For 14 crystals of three elements we calculated the minimum direct gaps with rev-vdW-DF2, using CP2K, and the results are collected in the following table. The crystal structures had been relaxed with PBE before these calculations. The column with the mean atomic mass needs no calculation, since the formula fixes it.

```
crystal   structure  minimum direct gap (eV)  mean atomic mass (u)
AlBN2           R3m                     3.88                 16.45
Si3GeO8       P-4m2                     4.60                 23.74
YAl5N6         C2/m                     1.87                 25.65
Y2Si2O7        C2/m                     4.71                 31.45
TiGe3O8        C2/m                     1.91                 32.81
HfGe3O8        C2/m                     1.64                 43.70
AgPS3          C2/m                     1.64                 47.00
ZnSnN2       Pna2_1                     0.24                 53.03
Zr3PtS8        R-3m                     0.66                 60.44
Hf3SnO8        Amm2                     2.87                 65.18
LiAuO        I4/mmm                     1.50                 73.30
K2PbAs2        Ibam                     0.49                 87.05
AgAuSe         Cmme                     1.34                127.94
SnPb6Se7     I4/mmm                     0.23                136.76
```

The mean atomic mass and the minimum direct gap mostly move in opposite directions here. The tendency does not hold everywhere. Compare Hf3SnO8 and HfGe3O8: the mean atomic mass is 65.18 u for Hf3SnO8 and 43.70 u for HfGe3O8, while the minimum direct gap is 2.87 eV for Hf3SnO8 and 1.64 eV for HfGe3O8, so the minimum direct gap of Hf3SnO8 is larger. Y2Si2O7 has the largest minimum direct gap here, 4.71 eV, while SnPb6Se7 has the smallest minimum direct gap, 0.23 eV. The mean minimum direct gap is 2.87 eV for the 6 crystals that contain oxygen and 1.29 eV for those that do not.